For 6 crystals of space group C2/c, the table gives mean nearest-neighbour distance, band gap and formation energy as calculated with PBEsol in SIESTA 5.4.2. PBEsol usually gives band gaps below the measured values.

<table>
<tr><th>crystal</th><th>mean nearest-neighbour distance (Å)</th><th>band gap (eV)</th><th>formation energy (eV/atom)</th></tr>
<tr><td>CaC2</td><td>1.70</td><td>1.5</td><td>0.1194</td></tr>
<tr><td>PdAs2</td><td>2.44</td><td>0.3</td><td>−0.2257</td></tr>
<tr><td>InCuO</td><td>2.00</td><td>0.0</td><td>−0.4208</td></tr>
<tr><td>Pb3Te2Se</td><td>3.13</td><td>0.5</td><td>−0.4533</td></tr>
<tr><td>Mg2SeS</td><td>2.63</td><td>2.1</td><td>−1.4294</td></tr>
<tr><td>Na3ICl2</td><td>2.84</td><td>3.9</td><td>−1.8087</td></tr>
</table>

Of all entries, Pb3Te2Se has the largest mean nearest-neighbour distance (3.13 Å) and CaC2 the smallest (1.70 Å). As a rule, where the formation energy is higher, the mean nearest-neighbour distance is smaller. Exceptions exist. For PdAs2, the formation energy is −0.2257 eV/atom and the mean nearest-neighbour distance 2.44 Å, for InCuO they are −0.4208 eV/atom and 2.00 Å, so the formation energy of PdAs2 is higher while its mean nearest-neighbour distance is larger.